### Table of calculated Poisson's ratio and transverse speed of sound for crystals that contain hafnium

The following table contains 13 crystals that contain hafnium. For each, the Poisson's ratio and transverse speed of sound were computed with SevenNet-l3i5 in SevenNet 0.13.0.

```
crystal             structure  Poisson's ratio  transverse speed of sound (km/s)
ZrHf3Zn4O12                R3            0.295                             3.024
HfGeO3       cubic perovskite            0.327                             3.036
HfIn2SiO7                  Cm            0.341                             2.596
ZrHfGe2O8                 P-1            0.287                             3.870
Hf2TiO6                  C222            0.399                             1.949
Hf3WO8                   Immm            0.348                             2.698
Zr2HfSiO8                Cmmm            0.295                             4.082
ZrHf                  WC type            0.390                             1.549
Hf2Ag                    Cmmm            0.398                             1.338
Hf3V2N5                  Immm            0.346                             2.789
Hf2SiGeO8                C222            0.353                             3.047
HfTi2N3                 P-3m1            0.289                             3.934
Hf3NbO8                  C222            0.413                             2.112
```

The highest transverse speed of sound in the table belongs to Zr2HfSiO8 (4.082 km/s), the lowest to Hf2Ag (1.338 km/s). A higher Poisson's ratio mostly goes together with a lower transverse speed of sound in this table. Not every pair follows the trend, however. Hf2SiGeO8 has a higher Poisson's ratio than HfIn2SiO7, with 0.353 compared with 0.341, but its transverse speed of sound of 3.047 km/s is higher than the 2.596 km/s of HfIn2SiO7.